### Computed density, mean nearest-neighbour distance and electron mean free path at 300 K for crystals that contain hafnium

We calculated the density, mean nearest-neighbour distance and electron mean free path at 300 K of 10 crystals that contain hafnium with PBEsol in the unnamed plane-wave code. The results are collected in the table.

```
crystal    structure  density (g/cm³)  mean nearest-neighbour distance (Å)  electron mean free path at 300 K (nm)
HfMo3N4        P-6m2           10.617                                 2.14                                   2.56
ZrHfTi2N4      I-4m2            8.292                                 2.16                                   3.46
HfNbC2        P4/nmm           10.582                                 2.23                                   4.10
HfTa2C3       I4/mmm           14.105                                 2.23                                   5.35
ZrHf2TiN2       Amm2           10.014                                 2.15                                   5.76
ZrHf2CN2        P3m1           11.394                                 2.25                                   7.17
HfSi2         P6_422            8.236                                 2.66                                   8.49
Hf4C3O          Cmmm           13.166                                 2.27                                  10.79
ScHfN2        P4/mmm            9.311                                 2.23                                  11.71
Hf2CN           Pmmn           13.427                                 2.26                                  12.26
```

- Hf2CN shows the longest electron mean free path at 300 K in the table, 12.26 nm, while HfMo3N4 shows the shortest, 2.56 nm.
- Crystals with a longer electron mean free path at 300 K mostly have a larger mean nearest-neighbour distance as well.
- ZrHf2TiN2 and HfNbC2 run against this tendency. The electron mean free path at 300 K is 5.76 nm for ZrHf2TiN2 and 4.10 nm for HfNbC2, but the mean nearest-neighbour distance of ZrHf2TiN2, 2.15 Å, is smaller than that of HfNbC2, 2.23 Å.